This report covers 15 crystals of four elements. Their band gaps were obtained from revPBE+D3(BJ) calculations carried out with Quantum ESPRESSO 7.5. Before these calculations, the structures had already been relaxed with PBE. The mean atomic mass is included for reference and is simply worked out from the formula of each crystal.

| crystal | band gap (eV) | mean atomic mass (u) |
|---|---|---|
| GaInSbP (Pmm2) | 0.000 | 84.3 |
| In4SbAsP2 (R3m) | 0.000 | 89.7 |
| Ga4SbAsP2 (R3m) | 0.000 | 67.2 |
| AlGa3Au4O8 (P-3m1) | 0.000 | 72.0 |
| La2SbBrF2 (P4mm) | 0.169 | 86.2 |
| La2SbClF2 (P4mm) | 0.266 | 78.8 |
| Mg2Zn2HgTe5 (R3m) | 0.581 | 101.8 |
| GaBSbAs (R3m) | 0.749 | 69.3 |
| AlGa6As5P2 (Cm) | 0.788 | 63.0 |
| NaSbSeS (R3m) | 0.884 | 63.9 |
| K2MgPbO4 (F-43m) | 1.343 | 46.7 |
| MgZn2CdS4 (Pm) | 2.037 | 49.5 |
| CaIn2Si2O8 (P-3c1) | 2.877 | 34.9 |
| CaGa2Si2O8 (P-3c1) | 4.032 | 28.0 |
| CaLi4B2O6 (Pnnm) | 5.030 | 14.3 |

If you compare two crystals from the table, the one with the larger band gap usually has the lower mean atomic mass. The tendency does not hold for Mg2Zn2HgTe5 and Ga4SbAsP2. The band gap of Mg2Zn2HgTe5 is larger, 0.581 eV compared with 0.000 eV, but its mean atomic mass, 101.8 u, is higher than that of Ga4SbAsP2, 67.2 u.

Likewise, La2SbBrF2 has a larger band gap than AlGa3Au4O8 (0.169 eV and 0.000 eV), whereas its mean atomic mass, 86.2 u, is higher than the 72.0 u of AlGa3Au4O8. Averaged over the 3 crystals that contain calcium, the band gap is 3.980 eV. For the remaining crystals the average is 0.568 eV.